# A table of maximum gap near the Fermi level, change in volume per atom and distance to the site's neighbours for point defects in crystals that contain tellurium

All of the numbers in the following table come from calculations with rVV10, run in the unnamed plane-wave code. They give the maximum gap near the Fermi level, change in volume per atom and distance to the site's neighbours of 8 point defects in crystals that contain tellurium.

| crystal | crystal structure | defect | max. gap near the Fermi level (eV) | change in volume (%) | mean distance to neighbours (Å) |
|---|---|---|---|---|---|
| BiTeF | P6_3mc | I-doped, cell of 24 atoms | 0.841 | 0.492 | 3.2347 |
| YGe2SbTe5 | P3m1 | 25% Pb | 0.566 | 1.045 | 3.2605 |
| GeBi2Te4 | R-3m | Hg-doped, cell of 28 atoms | 0.487 | -1.578 | 3.2203 |
| Ga4Te3S | Cm | Si-doped, cell of 32 atoms | 0.392 | -0.093 | 2.5728 |
| Sb2Te3 | R-3m | 12.5% Cu | 0.317 | -3.329 | 3.1582 |
| Ge2As2Te5 | P-3m1 | 12.5% Sb | 0.241 | 1.089 | 3.0975 |
| Ge2Sb2Te5 | P-3m1 | In-doped, cell of 36 atoms | 0.234 | 0.454 | 3.1337 |
| GeSb2Te4 | R3m | Hf-doped, cell of 28 atoms | 0.230 | -0.157 | 2.9508 |

The maximum gap near the Fermi level and the distance to the site's neighbours generally go up together here: where the maximum gap near the Fermi level is larger, the distance to the site's neighbours is usually larger too. We should not expect the rule to hold for every pair. For Si-doped Ga4Te3S and In-doped Ge2Sb2Te5, the maximum gap near the Fermi level values are 0.392 eV and 0.234 eV, so Si-doped Ga4Te3S has the larger one, but the distance to the site's neighbours values are 2.5728 Å and 3.1337 Å, and the distance to the site's neighbours of Si-doped Ga4Te3S is smaller.